## Table of density, band gap and volume per atom across crystals of space group Cc

Using r2SCAN in GPAW, we computed the density, band gap and volume per atom of 10 crystals of space group Cc. The table summarizes what came out.

| crystal | density (g/cm³) | band gap (eV) | volume per atom (Å³) |
|---|---|---|---|
| Cu2SnTe3 | 6.07 | 0.0 | 28.642 |
| BaHfGe2Cl | 6.18 | 0.0 | 26.704 |
| Ge3Sn | 5.93 | 0.0 | 23.572 |
| InCuSeS | 5.25 | 0.2 | 22.863 |
| LiAsSe2 | 4.39 | 0.9 | 22.664 |
| ZrTi3Si4 | 4.63 | 0.0 | 15.552 |
| AlIn2N3 | 6.07 | 1.1 | 13.620 |
| WSnO5 | 7.60 | 1.9 | 11.947 |
| AlB2N3 | 2.81 | 3.9 | 8.927 |
| SiC3 | 3.58 | 1.7 | 7.441 |

The table shows an inverse tendency between volume per atom and band gap. A larger volume per atom mostly comes with a smaller band gap. When InCuSeS and ZrTi3Si4 are compared, the tendency is reversed: InCuSeS has the larger volume per atom, 22.863 Å³ against 15.552 Å³, yet its band gap is larger, 0.2 eV against 0.0 eV.